For 15 crystals that contain sulfur, the band gaps were calculated with HSE03, using VASP, and are given in the following table. The geometries on which these values rest were obtained by relaxation with PBEsol. The mean atomic mass is determined by the formula alone and requires no calculation.

| crystal | structure | mean atomic mass (u) | band gap (eV) |
|---|---|---|---|
| K3NaTeSO8 | P3m1 | 30.57 | 4.13 |
| Zn2Be2SeS3 | P3m1 | 40.49 | 3.14 |
| Mg2Zn2SeS3 | P3m1 | 44.32 | 2.81 |
| Rb2S | antifluorite | 67.67 | 2.81 |
| Zn2SeS | P3m1 | 60.45 | 2.53 |
| LiGaS2 | P3m1 | 35.20 | 1.49 |
| Rb4MoS4 | P-43m | 62.90 | 1.31 |
| Zn7CdTe4Se2S2 | Pm | 81.41 | 1.19 |
| CdHg2S3 | I-4m2 | 101.63 | 0.78 |
| Cd4Te2SeS | Cm | 101.98 | 0.75 |
| Pb7Se3S4 | R-3m | 129.68 | 0.59 |
| CdHgTeS | P3m1 | 118.16 | 0.20 |
| Hg2SeS | Cm | 128.05 | 0.00 |
| Hg4Se3S | P3m1 | 133.92 | 0.00 |
| Cu2SnS3 | Cm | 57.00 | 0.00 |

The band gap and the mean atomic mass tend to move in opposite directions across the table. An exception is CdHg2S3 compared with Cu2SnS3. Although CdHg2S3 has the larger band gap, 0.78 eV against 0.00 eV, its mean atomic mass of 101.63 u is higher than the 57.00 u of Cu2SnS3. The tendency is also violated by Rb2S relative to LiGaS2. With 2.81 eV, the band gap of Rb2S is larger than the 1.49 eV of LiGaS2, whereas the mean atomic mass of Rb2S is higher, at 67.67 u against 35.20 u. A mean band gap of 0.24 eV is found for the 4 crystals that contain mercury, and one of 1.89 eV for the rest.